Results for crystals that contain tantalum: elastic constant C44, Young's modulus and density

Using PBE in CP2K, we computed the elastic constant C44, Young's modulus and density of 6 crystals that contain tantalum. The table summarizes these results.

```
crystal	C44 (GPa)	Young's modulus (GPa)	density (g/cm³)
TaMo (CsCl type)	62	215	13.6
TaCo2Ru (P4/mmm)	174	331	12.8
TaV2 (cubic Laves)	40	122	10.4
TiTaGe2 (R-3m)	97	136	8.7
TaNbS8 (P422)	41	126	4.6
Mg7Ta (Fm-3m)	46	72	3.4
```

The density reaches its maximum of 13.6 g/cm³ for TaMo. Its minimum, 3.4 g/cm³, belongs to Mg7Ta. We observe a positive trend between the Young's modulus and the density. Exceptions may occur. TaCo2Ru and TaMo form an exception. TaCo2Ru leads in Young's modulus, with 331 GPa against 215 GPa. Its density is lower nonetheless, with 12.8 g/cm³ against 13.6 g/cm³. Measured volumes are usually slightly smaller than those from PBE. The calculated densities are thus slightly too low.